**The band gap, volume per atom and density of crystals of space group P-4m2**

For 13 crystals of space group P-4m2, the band gap, volume per atom and density were calculated with PW91 in SIESTA, and the results are collected in the following table.

```
crystal,band gap (eV),volume per atom (Å³),density (g/cm³)
Cs2Pb2Br3Cl3,1.990,41.019,4.2
Cs2Ge2Br3Cl3,0.905,33.556,3.7
ZnCdTe2,0.866,32.213,5.6
In2AsP,0.000,28.441,4.9
Ga2SbAs,0.000,27.296,5.1
Si3Sn,0.270,24.323,3.5
AlInP2,1.633,23.739,3.6
Ga2AsP,0.727,22.660,4.5
MgZnO2,1.972,12.324,4.1
B2SbN,0.000,12.287,5.3
ZrHfO4,4.152,11.457,8.1
HfGeO4,0.708,10.956,8.0
B2PN,0.564,8.878,3.1
```

The crystals MgZnO2 and B2SbN have nearly the same volume per atom (12.324 Å³ and 12.287 Å³), yet their band gaps differ clearly (1.972 eV and 0.000 eV). The volume per atom and the band gap do not appear to be related in any clear way for the crystals listed here. The mean band gap is 2.277 eV among the 3 crystals that contain oxygen and 0.696 eV among the remaining ones.